We compute the maximum gap near the Fermi level and maximum atomic spin moment of 8 point defects in crystals that contain nitrogen with PBE0@PBE, using GPAW 26.7.0, and collect the results in the table below. We relax all crystal structures with r2SCAN before these calculations.

| crystal | crystal structure | defect | max. gap near the Fermi level (eV) | max. spin moment of an atom (μB) |
|---|---|---|---|---|
| LiH2N | I-4 | N vacancy, cell of 31 atoms | 3.449 | 0.05 |
| LiNO3 | R-3c | Cl-doped, cell of 30 atoms | 3.312 | 0.18 |
| AlBN2 | P3m1 | Si-doped, cell of 36 atoms | 2.985 | 0.12 |
| SiGe5N8 | Pm | C-doped, cell of 28 atoms | 2.599 | 0.24 |
| Ca2BrN | R-3m | Ca vacancy, cell of 27 atoms | 2.386 | 0.19 |
| ZnH8Br2N4 | C2/m | Si-doped, cell of 30 atoms | 2.320 | 0.21 |
| AlN | zinc blende | Al vacancy, cell of 53 atoms | 1.843 | 0.22 |
| GaInN2 | P3m1 | In vacancy, cell of 35 atoms | 1.139 | 0.27 |

The maximum gap near the Fermi level ranges from 1.139 eV for the In vacancy in GaInN2 to 3.449 eV for the N vacancy in LiH2N. A larger maximum gap near the Fermi level mostly goes with a smaller maximum atomic spin moment in this set. Compared with Si-doped ZnH8Br2N4, C-doped SiGe5N8 has a larger maximum gap near the Fermi level (2.599 eV against 2.320 eV), yet a larger maximum atomic spin moment (0.24 μB against 0.21 μB), contrary to the trend.